**Calculated formation energy and density of states near the Fermi level for a set of crystals of space group P2_1/m**

Below are PBE values of formation energy and density of states near the Fermi level for 13 crystals of space group P2_1/m, obtained with GPAW.

```
crystal	formation energy (eV/atom)	DOS within 0.2 eV of the Fermi level (states/eV per atom)
Co2NiIr	0.0323	1.3
Ti2SiC	-0.7187	0.5
Cu2AgSn	0.0367	0.3
Co2SiGe	-0.3485	0.6
Ge3C	0.8259	0.2
ZrHfCuP	-0.8257	0.7
Pt2SiGe	-0.5593	0.3
AlAu	-0.4076	0.3
ZrHfSi2	-0.8833	0.3
CoPtSi2	-0.6222	0.2
Mo2SbS2	-0.5536	0.3
Si3C	0.6420	0.2
TiMo	-0.0846	1.2
```

Extremes of formation energy: Ge3C at 0.8259 eV/atom and ZrHfSi2 at -0.8833 eV/atom. The formation energy appears unrelated to the density of states near the Fermi level within this set. The 3 crystals that contain carbon have a mean formation energy of 0.2497 eV/atom, against -0.4216 eV/atom for the rest.